**A table of bismuth-doped crystals with their change in volume per atom, distance to the site's neighbours and substitution energy**

In the table, 13 bismuth-doped crystals appear with their change in volume per atom, distance to the site's neighbours and substitution energy. Each value was calculated with PET-OMat-S+D3(BJ) in UPET.

```json
[
  {"crystal": "PbO2", "crystal structure": "Pa-3", "defect": "Bi-doped, cell of 48 atoms", "change in volume (%)": 0.151, "mean distance to neighbours (Å)": 2.173, "substitution energy (eV)": -0.725},
  {"crystal": "Cd2HgTe2S", "crystal structure": "P3m1", "defect": "Bi-doped, cell of 24 atoms", "change in volume (%)": 0.424, "mean distance to neighbours (Å)": 2.823, "substitution energy (eV)": 1.212},
  {"crystal": "AlGa2SbAs2", "crystal structure": "Cm", "defect": "Bi-doped, cell of 36 atoms", "change in volume (%)": 0.573, "mean distance to neighbours (Å)": 2.692, "substitution energy (eV)": 0.534},
  {"crystal": "Cd5Te4S", "crystal structure": "R3m", "defect": "Bi-doped, cell of 30 atoms", "change in volume (%)": 0.748, "mean distance to neighbours (Å)": 2.824, "substitution energy (eV)": 1.778},
  {"crystal": "WMoSe2S2", "crystal structure": "P3m1", "defect": "Bi-doped, cell of 36 atoms", "change in volume (%)": 1.322, "mean distance to neighbours (Å)": 2.854, "substitution energy (eV)": 1.759},
  {"crystal": "WSeS", "crystal structure": "P3m1", "defect": "Bi-doped, cell of 36 atoms", "change in volume (%)": 1.390, "mean distance to neighbours (Å)": 2.856, "substitution energy (eV)": 1.971},
  {"crystal": "MoSe2", "crystal structure": "P6_3/mmc", "defect": "Bi-doped, +3% biaxial strain in the (0001) plane, cell of 24 atoms", "change in volume (%)": 1.413, "mean distance to neighbours (Å)": 2.806, "substitution energy (eV)": 4.226},
  {"crystal": "In4Se3S", "crystal structure": "P3m1", "defect": "Bi-doped, cell of 32 atoms", "change in volume (%)": 1.673, "mean distance to neighbours (Å)": 2.877, "substitution energy (eV)": 1.974},
  {"crystal": "WMoSeS3", "crystal structure": "P3m1", "defect": "Bi-doped, cell of 24 atoms", "change in volume (%)": 1.938, "mean distance to neighbours (Å)": 2.866, "substitution energy (eV)": 1.645},
  {"crystal": "Ga3CuAs2Te2", "crystal structure": "P-4m2", "defect": "Bi-doped, cell of 32 atoms", "change in volume (%)": 2.122, "mean distance to neighbours (Å)": 2.678, "substitution energy (eV)": 0.998},
  {"crystal": "W3MoSe3S5", "crystal structure": "Cm", "defect": "Bi-doped, cell of 24 atoms", "change in volume (%)": 2.258, "mean distance to neighbours (Å)": 2.842, "substitution energy (eV)": 1.843},
  {"crystal": "MoS2", "crystal structure": "R3m", "defect": "Bi-doped, cell of 36 atoms", "change in volume (%)": 3.293, "mean distance to neighbours (Å)": 2.691, "substitution energy (eV)": 5.484},
  {"crystal": "TiSnF8", "crystal structure": "Cmmm", "defect": "Bi-doped, cell of 40 atoms", "change in volume (%)": 5.178, "mean distance to neighbours (Å)": 2.169, "substitution energy (eV)": 6.940}
]
```

The table showed a tendency for the substitution energy to be higher in crystals whose change in volume per atom was larger. Comparing Bi-doped Ga3CuAs2Te2 with Bi-doped Cd5Te4S gave a counterexample. The change in volume per atom of Bi-doped Ga3CuAs2Te2, 2.122 %, was larger than that of Bi-doped Cd5Te4S, 0.748 %, whereas its substitution energy, 0.998 eV, was lower than the 1.778 eV found for Bi-doped Cd5Te4S. Another departure appeared when Bi-doped WMoSeS3 was compared with Bi-doped WSeS. Although Bi-doped WMoSeS3 had a larger change in volume per atom (1.938 % versus 1.390 %), the substitution energy we obtained for it, 1.645 eV, was lower than that of Bi-doped WSeS, which was 1.971 eV. The highest substitution energy in the table belonged to Bi-doped TiSnF8, at 6.940 eV, while Bi-doped PbO2 had the lowest substitution energy, at −0.725 eV.

The defects were neutral, and their energies were for atoms exchanged with the pure elements.